## Crystals that contain zirconium: calculated mean nearest-neighbour distance, density and formation energy

Here we compare 13 crystals that contain zirconium in terms of their mean nearest-neighbour distance, density and formation energy. The values were computed with PBE, using VASP. Unlike the other columns, the mean atomic mass is not calculated but read off from the formula.

| crystal | structure | mean nearest-neighbour distance (Å) | density (g/cm³) | formation energy (eV/atom) | mean atomic mass (u) |
|---|---|---|---|---|---|
| Zr3HfSe8 | P-4m2 | 2.692 | 6.205 | -1.0679 | 90.33 |
| Zr2Ta3C2N3 | I4mm | 2.221 | 11.359 | -1.0256 | 79.13 |
| ZrHfCN | Cm | 2.296 | 9.934 | -1.4211 | 73.93 |
| ZrNb2Pb3O9 | Pmm2 | 2.158 | 8.193 | -2.1646 | 69.51 |
| ZrHfNbCN2 | Pmmn | 2.239 | 9.448 | -1.3093 | 67.11 |
| ZrTiTaN3 | P3m1 | 2.194 | 9.242 | -1.4479 | 60.34 |
| ZrHfTiMoSi8 | P2 | 2.561 | 5.854 | -0.4988 | 53.18 |
| ZrCoSi2 | P4/mmm | 2.718 | 5.963 | -0.3960 | 51.58 |
| ZrHfNb2O8 | C222 | 2.055 | 5.827 | -2.9556 | 48.63 |
| LiLaZrTiO6 | P2/m | 2.098 | 4.995 | -3.0675 | 38.09 |
| BaZrAl2O6 | Imm2 | 2.009 | 5.569 | -2.9113 | 37.85 |
| NaLiZr4O8 | F-43m | 2.168 | 4.492 | -2.9205 | 37.34 |
| Li4Zr2SiGeO10 | P-4m2 | 1.853 | 3.743 | -2.5988 | 26.16 |

Crystals with a higher mean atomic mass mostly show a higher density too, even if a few do not follow this pattern. One exception is Zr3HfSe8: its mean atomic mass of 90.33 u is higher than that of ZrHfNbCN2 (67.11 u), but its density, 6.205 g/cm³, is lower than the 9.448 g/cm³ of ZrHfNbCN2. The volume per atom explains the result. It is 24.17 Å³ for Zr3HfSe8 and 11.79 Å³ for ZrHfNbCN2, and this difference more than makes up for the heavier atoms of Zr3HfSe8, so Zr3HfSe8 has the lower density. A useful split is between the 4 crystals that contain nitrogen and the others. The mean density is 9.996 g/cm³ for the former and 5.649 g/cm³ for the latter. The density spans a range from 3.743 g/cm³ for Li4Zr2SiGeO10 to 11.359 g/cm³ for Zr2Ta3C2N3.